Crystals with the Heusler structure: maximum atomic spin moment and Fermi velocity

For this report, 6 crystals with the Heusler structure were studied. Their maximum atomic spin moment and Fermi velocity, as calculated with WC in PySCF, are shown in the table. Before these calculations, the crystal structures were relaxed with PBEsol, which is another method. Unlike the other columns, the mean atomic mass was not calculated in the runs but simply worked out from the formula.

```
crystal  mean atomic mass (u)  max. spin moment of an atom (μB)  mean Fermi velocity (×10⁵ m/s)
MnGaPd2                  84.4                             4.155                            6.87
MnCo2Si                  50.2                             3.216                            5.18
FeCo2Si                  50.4                             2.938                            3.38
PrTl2Cd                 165.5                             2.601                            0.80
PrCdHg2                 163.6                             2.466                            0.80
PrCdAu2                 161.8                             2.429                            1.11
```

For the crystals that contain cadmium, 3 in total, the mean Fermi velocity is 0.90 ×10⁵ m/s. For the rest it is 5.14 ×10⁵ m/s. There is a general tendency for the Fermi velocity and the maximum atomic spin moment to rise together, so a higher Fermi velocity usually comes with a larger maximum atomic spin moment. An exception is PrCdAu2: its Fermi velocity is higher than that of PrTl2Cd (1.11 ×10⁵ m/s against 0.80 ×10⁵ m/s), yet its maximum atomic spin moment is smaller (2.429 μB against 2.601 μB).